This table holds calculated mean nearest-neighbour distance and work function for 13 films with (001) faces that contain tantalum. The method is PBEsol, and the program is GPAW.

```
crystal        crystal structure                     film  mean nearest-neighbour distance (Å)  work function (eV)
TaNb2(001)                     –  10 Å, Ta at the surface                                2.756                 3.8
Ta(001)                      bcc                    8.2 Å                                2.753                 3.9
TaW2(001)                      –   14 Å, W at the surface                                2.712                 4.9
TaAlSi(001)                    –   8 Å, Al at the surface                                2.670                 3.2
Ta2NbGe6(001)               C222                   20.2 Å                                2.623                 4.4
Ta2V(001)                   Fmmm                    6.6 Å                                2.621                 4.9
TaSi2(001)                I4/mmm                   12.3 Å                                2.584                 4.2
TaAs2(001)                  C2/m                   20.2 Å                                2.576                 5.0
TaW3Si8(001)                C2/m                    4.0 Å                                2.529                 4.5
Zr2Ta3C5(001)                  –  11 Å, Zr at the surface                                2.212                 3.1
ZrTa2C3(001)              I4/mmm                   13.5 Å                                2.192                 3.8
Ta3V2C5(001)                   –   11 Å, V at the surface                                2.103                 4.4
Ta3Nb2B5(001)                  –   8 Å, Nb at the surface                                2.059                 3.5
```

The work function ranges from 3.1 eV for Zr2Ta3C5(001) up to 5.0 eV for TaAs2(001). Between the work function and the mean nearest-neighbour distance there is no clear pattern here.